# Table of band gaps for crystals that contain oxygen

I calculated the band gaps of 9 crystals that contain oxygen with optPBE-vdW, using VASP, and collected the results in the following table. For the geometry, structures that had previously been relaxed with HSE06 were used. The mean atomic mass followed from the formula and was therefore not one of the calculated results.

```
crystal,mean atomic mass (u),band gap (eV)
GeCO4 (I-4),25,4.88
SiGeO4 (I-4),27,4.85
TiGeO4 (I-4),31,4.36
Nb2O5 (C2/m),38,1.93
ZrO2 (P2_1/c),41,3.78
GeSnO4 (I-4),43,2.90
Ti3Pb2O8 (C2/m),53,1.89
Ba2Sn3O8 (C2/m),58,2.36
Cd5S4O (I-4m2),71,0.70
```

Crystals with a larger band gap tended to have a lower mean atomic mass. An exception to this was GeSnO4: its band gap (2.90 eV) was larger than that of Nb2O5 (1.93 eV), but its mean atomic mass (43 u) was higher than that of Nb2O5 (38 u). The 4 crystals that contain germanium had a mean band gap of 4.25 eV, while the mean for the remaining crystals was 2.13 eV.